# Lattice parameter a and minimum direct gap of crystals of space group Fm-3m that contain oxygen: calculated values

The table lists the lattice parameter a and minimum direct gap of 13 crystals of space group Fm-3m that contain oxygen, calculated with PBE in VASP.

```
crystal    a (Å)  minimum direct gap (eV)
Sr2ZrSnO6  8.281                     3.94
K2TaVO6    7.859                     0.65
Ba2LiReO6  8.192                     1.87
Ba2ScTaO6  8.316                     3.02
ScPb2BiO6  8.364                     1.76
Sr2CaMoO6  8.325                     2.12
Ca2ZrHfO6  8.236                     3.47
Ba2ZrSnO6  8.417                     3.75
Ca2ZrSnO6  8.197                     3.62
NaLaZr2O6  8.283                     2.54
Ba2TaPO6   8.263                     1.93
Sr2NbInO6  8.250                     3.67
Ba2TaSbO6  8.576                     1.85
```

Among these crystals, the lattice parameter a was largest for Ba2TaSbO6, with 8.576 Å, and smallest for K2TaVO6, with 7.859 Å. No clear relation between the lattice parameter a and the minimum direct gap was found in this table. Replacing one element by the next heavier member of its group increased the lattice parameter a at each step: Ca2ZrSnO6 8.197 Å, Sr2ZrSnO6 8.281 Å, Ba2ZrSnO6 8.417 Å.